# Table of distance to the site's neighbours and change in volume per atom for point defects in crystals that contain carbon

Below, 13 point defects in crystals that contain carbon are listed together with their distance to the site's neighbours and change in volume per atom. All values were obtained from calculations with PBEsol in GPAW.

```
crystal	crystal structure	defect	mean distance to neighbours (Å)	change in volume (%)
MoC	WC type	25% Fe	2.13	-5.455
TaC	rock salt	Mn-doped, cell of 32 atoms	2.17	-0.970
ZrTa2C3	C2/m	12.5% W	2.23	-0.675
Ti3AlC2	P6_3/mmc	5.56% Mo	2.06	-0.475
AlInCO	P3m1	Sn-doped, cell of 36 atoms	2.10	0.206
WC	WC type	Ta-doped, cell of 36 atoms	2.22	0.521
WMoC2	Pmm2	6.25% B	2.21	0.550
Si5Ge3C2	R3m	B-doped, cell of 30 atoms	2.12	0.956
NbSiC2	R3m	14.3% Al	2.05	1.030
In2CS	P3m1	25% Sn, +1% biaxial strain in the (0001) plane	2.17	1.371
B4C	R-3m	2.08% Si	1.95	1.872
SiC	P6_3mc	12.5% Ga	2.03	2.650
W2C	P-31m	S-doped, cell of 27 atoms	2.34	3.007
```

The largest change in volume per atom in the table is found for S-doped W2C (3.007 %), the smallest for MoC with 25% Fe (-5.455 %). The change in volume per atom and the distance to the site's neighbours vary largely independently of each other in the table.